The mean nearest-neighbour distance, transverse speed of sound and elastic constant C44 of 19 crystals of space group Fm-3m were calculated with PET-OMAD-S, using UPET, and are given in the table.

| crystal | mean nearest-neighbour distance (Å) | transverse speed of sound (km/s) | C44 (GPa) |
|---|---|---|---|
| LaMg3 | 3.2329 | 2.3 | 28.3 |
| Cs2InAgBr6 | 2.9347 | 1.4 | 8.6 |
| Ta3Nb | 2.8406 | 1.2 | 23.8 |
| Cs2InAgCl6 | 2.7732 | 1.7 | 11.2 |
| LiPt7 | 2.7396 | 2.1 | 108.7 |
| LiPd7 | 2.7201 | 2.2 | 79.6 |
| Li6MgCl8 | 2.5126 | 2.9 | 20.2 |
| Ba2YBiO6 | 2.2892 | 3.1 | 56.9 |
| Ba2YTaO6 | 2.2113 | 3.3 | 62.8 |
| Ba2YNbO6 | 2.2111 | 3.5 | 62.0 |
| Rb2NbBiO6 | 2.1889 | 3.7 | 77.7 |
| Rb2TaNbO6 | 2.1782 | 4.1 | 99.3 |
| Ba2TiSnO6 | 2.1608 | 3.8 | 104.0 |
| K2TaAsO6 | 2.0593 | 4.7 | 120.7 |
| AgW2O6 | 2.0137 | 3.5 | 58.3 |
| LiW2O6 | 2.0047 | 4.1 | 63.6 |
| NaSbF6 | 1.9591 | 1.8 | 4.3 |
| K2TaPO6 | 1.9503 | 5.0 | 155.8 |
| NaPF6 | 1.7137 | 2.0 | 4.3 |

The transverse speed of sound of K2TaPO6, 5.0 km/s, is the highest in the table. That of Ta3Nb, 1.2 km/s, is the lowest. Crystals with a higher elastic constant C44 mostly have a higher transverse speed of sound, with some exceptions. LiPt7 and Ba2YNbO6 go against this: LiPt7 has the higher elastic constant C44 (108.7 GPa against 62.0 GPa) but the lower transverse speed of sound (2.1 km/s against 3.5 km/s). Crystals that contain oxygen (10 of them) average 3.9 km/s in transverse speed of sound. The others average 2.0 km/s.